The table below collects the band gaps for 10 crystals that contain tin, computed with PBE in CP2K. For the structures, we used ones already relaxed with LDA, a separate method from the one used here. One column doesn't come from the calculations at all. The mean atomic mass follows directly from each formula.

| crystal | structure | mean atomic mass (u) | band gap (eV) |
|---|---|---|---|
| Al4SnC2 | R3m | 36 | 0.0 |
| Mn2MoSnO7 | Cm | 40 | 0.5 |
| Sr2TiSnO6 | P4mm | 44 | 3.2 |
| SnO2 | P3_121 | 50 | 1.7 |
| Na2SnBiAsS6 | P3 | 58 | 0.9 |
| Si2GeSn | P3m1 | 62 | 0.0 |
| Hf3SnO8 | P3m1 | 65 | 4.1 |
| SrSnS2 | P2_1/c | 68 | 1.1 |
| Sr6SnPbO2 | P4/mmm | 88 | 0.0 |
| CdSnTe2 | R-3m | 122 | 0.0 |

There is no obvious connection in this table between the band gap of a crystal and its mean atomic mass. The 5 crystals that contain oxygen have a mean band gap of 1.9 eV, and the rest a mean of 0.4 eV.